Computed band gap and effective hole mass for crystals of two elements

All values of band gap and effective hole mass in the table refer to 8 crystals of two elements and were computed with GPAW at the PBEsol+D3 level. The crystal structures used in these calculations had previously been relaxed at the r2SCAN+D3(BJ) level.

```
crystal  structure  band gap (eV)  hole mass (mₑ)
H11C19      P2_1/c           1.29            3.22
InSe         P-6m2           0.30            0.11
HgS           Pnma           1.38            0.73
AlSe         P-6m2           1.13            0.44
GaSe         P-6m2           0.89            0.24
BrF3        Cmc2_1           2.19            1.76
AsI3           R-3           2.11            1.17
BeCl2         Ibam           6.51            3.04
```

The band gap and the effective hole mass tend to increase together, so that crystals whose band gap is larger mostly show a larger effective hole mass. This trend does not hold for every pair, however. Of BrF3 and H11C19, BrF3 has the larger band gap (2.19 eV against 1.29 eV), yet its effective hole mass (1.76 mₑ) is smaller than that of H11C19 (3.22 mₑ). The largest effective hole mass in the table is found for H11C19, at 3.22 mₑ, and the smallest for InSe, at 0.11 mₑ. In the series AlSe 0.44 mₑ, GaSe 0.24 mₑ, InSe 0.11 mₑ, in which a single element is replaced by the next one down its group, the effective hole mass decreases at each step.